The table lists 12 crystals of three elements. For each, it gives the formation energy and mean nearest-neighbour distance. The values were calculated with PBE in VASP.

| crystal | formation energy (eV/atom) | mean nearest-neighbour distance (Å) |
|---|---|---|
| InAuSn2 (Heusler) | 0.05 | 3.185 |
| In6Sb5N (P-4m2) | 0.07 | 2.726 |
| Al5Sb4P (R3m) | -0.21 | 2.598 |
| AgPdSi2 (Cmcm) | -0.06 | 2.533 |
| In2Ni3Au2 (Cm) | -0.04 | 2.527 |
| ZnGaFe6 (P2/m) | 0.01 | 2.479 |
| MnPbS3 (P6_3mc) | -0.40 | 2.423 |
| In8Sb3N5 (Pm) | 0.28 | 2.302 |
| HgIrO3 (Cmcm) | -0.46 | 2.103 |
| CrCdF4 (I4/mcm) | -2.21 | 2.050 |
| LuMg2B6 (Cmmm) | -0.32 | 2.033 |
| PbTiO3 (I4/m) | -2.34 | 1.931 |

Formation energy and mean nearest-neighbour distance tended to rise together. A higher formation energy usually came with a larger mean nearest-neighbour distance. Compare In8Sb3N5 with Al5Sb4P. The formation energy of In8Sb3N5 was 0.28 eV/atom, that of Al5Sb4P was -0.21 eV/atom. The mean nearest-neighbour distance came to 2.302 Å and 2.598 Å. So the mean nearest-neighbour distance of In8Sb3N5 was smaller, against the tendency. The 4 crystals that contain indium had a mean formation energy of 0.09 eV/atom. The others averaged -0.75 eV/atom. The formation energy ranged from -2.34 eV/atom for PbTiO3 to 0.28 eV/atom for In8Sb3N5.